## Minimum direct gap, effective hole mass, effective electron mass and mean nearest-neighbour distance of crystals that contain mercury, calculated values

For this sheet I ran LDA calculations in VASP 6.6.1 on 9 crystals that contain mercury. The table gives the resulting minimum direct gap, effective hole mass, effective electron mass and mean nearest-neighbour distance.

| crystal | structure | minimum direct gap (eV) | hole mass (mₑ) | electron mass (mₑ) | mean nearest-neighbour distance (Å) |
|---|---|---|---|---|---|
| MgZn4HgS6 | R3m | 1.0 | 0.49 | 0.16 | 2.32 |
| Zn5HgS6 | P3m1 | 0.9 | 0.48 | 0.15 | 2.31 |
| MgZn3HgS5 | R3m | 0.9 | 0.45 | 0.15 | 2.33 |
| Zn3BeHg3S7 | R3m | 0.3 | 0.21 | 0.08 | 2.30 |
| ZnCdHgS3 | Imm2 | 0.6 | 0.19 | 0.08 | 2.41 |
| MgZn3Hg2Se6 | P31m | 0.5 | 0.17 | 0.06 | 2.46 |
| ZnHgS2 | P3m1 | 0.4 | 0.16 | 0.06 | 2.36 |
| Cd4HgSeS4 | I-4m2 | 0.5 | 0.16 | 0.06 | 2.52 |
| Zn5CdHg2Te8 | Pm | 0.5 | 0.12 | 0.05 | 2.63 |

Among these crystals, the mean nearest-neighbour distance of Zn5CdHg2Te8 is largest, at 2.63 Å, while that of Zn3BeHg3S7 is smallest, at 2.30 Å. The effective hole mass and the mean nearest-neighbour distance tend to move in opposite directions: where the effective hole mass is larger, the mean nearest-neighbour distance is mostly smaller. Not every pair follows this. For MgZn4HgS6 the effective hole mass is 0.49 mₑ and for Zn3BeHg3S7 it is 0.21 mₑ, so MgZn4HgS6 has the larger effective hole mass, yet the mean nearest-neighbour distance of MgZn4HgS6, 2.32 Å, is larger than that of Zn3BeHg3S7, 2.30 Å. Calculations of this kind do not show whether all of these crystals can be made, and some exist only on paper.